## Table of point defects in crystals that contain bismuth with density of states near the Fermi level and substitution energy

Here we collect density of states near the Fermi level and substitution energy of 18 point defects in crystals that contain bismuth, each value calculated with r2SCAN using VASP.

```
crystal      crystal structure                      defect  DOS within 0.4 eV of the Fermi level (states/eV per atom)  substitution energy (eV)
Pd9Sn2Bi                P4/mmm  Pb-doped, cell of 24 atoms                                                        0.3                       0.7
In3Bi3S8                  R-3m  Cd-doped, cell of 28 atoms                                                        0.2                      −0.5
TaBiSN2                  P-6m2  Cd-doped, cell of 30 atoms                                                        0.2                      −0.6
RuBiO3                     R3c  Pb-doped, cell of 30 atoms                                                        0.7                      −0.3
Hf4BiAsP2                P-6m2  Ti-doped, cell of 32 atoms                                                        0.3                       0.1
Th2Sn3Bi3                 R-3m  Sb-doped, cell of 32 atoms                                                        0.6                      −0.2
LiBi                    P4/mmm  Sn-doped, cell of 32 atoms                                                        0.3                       0.2
Ag3BiTe4                  C2/m   S-doped, cell of 24 atoms                                                        0.4                       0.0
BiAsSe                    Pnma  Te-doped, cell of 24 atoms                                                        0.2                       0.2
Nb6BiSb                   Pm-3  Si-doped, cell of 32 atoms                                                        0.7                       0.0
AuSnBi                    P3m1  Al-doped, cell of 27 atoms                                                        0.5                       0.1
Cu3BiSe4                 I-42m   W-doped, cell of 32 atoms                                                        0.5                       0.4
Rh2Bi             antifluorite  Ge-doped, cell of 24 atoms                                                        0.5                      −1.3
La6Bi3SbAs2               C2/m   P-doped, cell of 36 atoms                                                        0.1                      −0.6
Th5Bi3                P6_3/mcm  Sr-doped, cell of 32 atoms                                                        1.1                       0.2
Bi4SeS                   P-3m1   I-doped, cell of 36 atoms                                                        0.4                      −0.8
LaTi2BiO6                  R32   N-doped, cell of 30 atoms                                                        0.4                       2.2
La2BiO2                 I4/mmm  Sn-doped, cell of 25 atoms                                                        0.2                       0.8
```

The substitution energy is highest for N-doped LaTi2BiO6 (2.2 eV) and lowest for Ge-doped Rh2Bi (−1.3 eV). The density of states near the Fermi level and the substitution energy vary here without any clear connection. Among these crystals, 3 contain oxygen. Their substitution energy averages 0.9 eV, while the rest average −0.1 eV.

All defects here are neutral. Their energies assume that atoms are exchanged with the pure elements.